For 16 crystals of space group I2_12_12_1 that contain phosphorus, the lattice parameter a and lattice parameter b were calculated with the unnamed code at the PBEsol level and are given in the table.

```
crystal       a (Å)  b (Å)
PNO          4.4734   4.80
CdAsP        4.5480   7.53
ZnSiAsP      5.4439   5.49
ZnGeSbP      5.6894   5.78
ZnSnAsP      5.7093   5.74
CdSiAsP      5.7139   5.80
CdGeAsP      5.7756   5.86
Al3AgAsPTe2  5.7815   5.78
MgSiAsP      5.7864   5.87
MgGeAsP      5.8132   5.91
ZnSnBiP      5.8741   6.04
ZnSnSbP      5.9070   5.94
MgSnAsP      5.9306   6.03
CdSnAsP      5.9539   6.02
MgPbAsP      5.9661   6.10
InAgPBr      6.0597   6.27
```

The lattice parameter b is largest for CdAsP (7.53 Å) and smallest for PNO (4.80 Å). For most crystals in the table, a larger lattice parameter b corresponds to a larger lattice parameter a.

CdAsP has a larger lattice parameter b than MgSiAsP (7.53 Å against 5.87 Å), but its lattice parameter a is smaller (4.5480 Å against 5.7864 Å). The lattice parameter b increases steadily along ZnSnAsP 5.74 Å, ZnSnSbP 5.94 Å, ZnSnBiP 6.04 Å, in which a single element is replaced by the heavier members of its group. For the 4 crystals that contain cadmium, the mean lattice parameter b is 6.30 Å. The rest have a mean of 5.81 Å.